Take 8 crystals of three elements. Their minimum direct gap and median optical transition energy were worked out with TASK in VASP, and that is what the table shows. All crystal structures had been relaxed with r2SCAN before these calculations were run.

| crystal | structure | minimum direct gap (eV) | median optical transition energy (eV) |
|---|---|---|---|
| W3MoO12 | I4mm | 1.04 | 5.469 |
| LaSeO | Cmce | 2.12 | 6.932 |
| PbTiO3 | cubic perovskite | 2.42 | 6.589 |
| Si3Sn3N8 | Pm | 2.67 | 9.612 |
| LaSO | Cmce | 2.88 | 8.461 |
| Ti3Bi4O12 | I4/mmm | 3.17 | 6.891 |
| Ta2ZnO6 | P4_2/mnm | 4.01 | 8.576 |
| LaAlO3 | R-3c | 5.26 | 10.832 |

- Looking across the table, a larger minimum direct gap tends to come with a higher median optical transition energy.
- The tendency does not hold for every pair. Ti3Bi4O12 has the larger minimum direct gap (3.17 eV against 2.67 eV for Si3Sn3N8), yet its median optical transition energy of 6.891 eV is lower than that of Si3Sn3N8, at 9.612 eV.
- Of all the crystals here, the median optical transition energy is highest for LaAlO3 (10.832 eV) and lowest for W3MoO12 (5.469 eV).